Below are 12 crystals that contain carbon. For each, density of states near the Fermi level and mean nearest-neighbour distance were computed with PBEsol in SIESTA 5.4.2.

<table>
<tr><th>crystal</th><th>structure</th><th>DOS within 0.2 eV of the Fermi level (states/eV per atom)</th><th>mean nearest-neighbour distance (Å)</th></tr>
<tr><td>Si2GeC</td><td>R3m</td><td>0.117</td><td>2.05</td></tr>
<tr><td>Nb2C</td><td>CdI2 type</td><td>0.477</td><td>2.18</td></tr>
<tr><td>Si7C</td><td>Pm</td><td>0.091</td><td>2.14</td></tr>
<tr><td>Na6CS</td><td>Pmmm</td><td>0.298</td><td>2.59</td></tr>
<tr><td>Ta2Si3C5</td><td>R3m</td><td>0.200</td><td>1.95</td></tr>
<tr><td>Y3PbC</td><td>Pm-3m</td><td>0.435</td><td>2.64</td></tr>
<tr><td>CrCS</td><td>Pmn2_1</td><td>0.631</td><td>1.82</td></tr>
<tr><td>VWCN</td><td>P2/m</td><td>0.322</td><td>2.10</td></tr>
<tr><td>TaC</td><td>P6_3mc</td><td>0.354</td><td>2.07</td></tr>
<tr><td>Mg2Co3Ni3C2</td><td>Pmmm</td><td>0.631</td><td>2.02</td></tr>
<tr><td>ZrTa2C3</td><td>P-3m1</td><td>0.286</td><td>2.24</td></tr>
<tr><td>Sc2C</td><td>I4_1/amd</td><td>0.758</td><td>2.25</td></tr>
</table>

The largest mean nearest-neighbour distance belongs to Y3PbC (2.64 Å), and the smallest mean nearest-neighbour distance to CrCS (1.82 Å). Here the mean nearest-neighbour distance of a crystal does not help to predict its density of states near the Fermi level. Compare Si2GeC (mean nearest-neighbour distance 2.05 Å, density of states near the Fermi level 0.117 states/eV per atom) with Mg2Co3Ni3C2 (mean nearest-neighbour distance 2.02 Å, density of states near the Fermi level 0.631 states/eV per atom). The mean nearest-neighbour distance is nearly equal, the density of states near the Fermi level is not.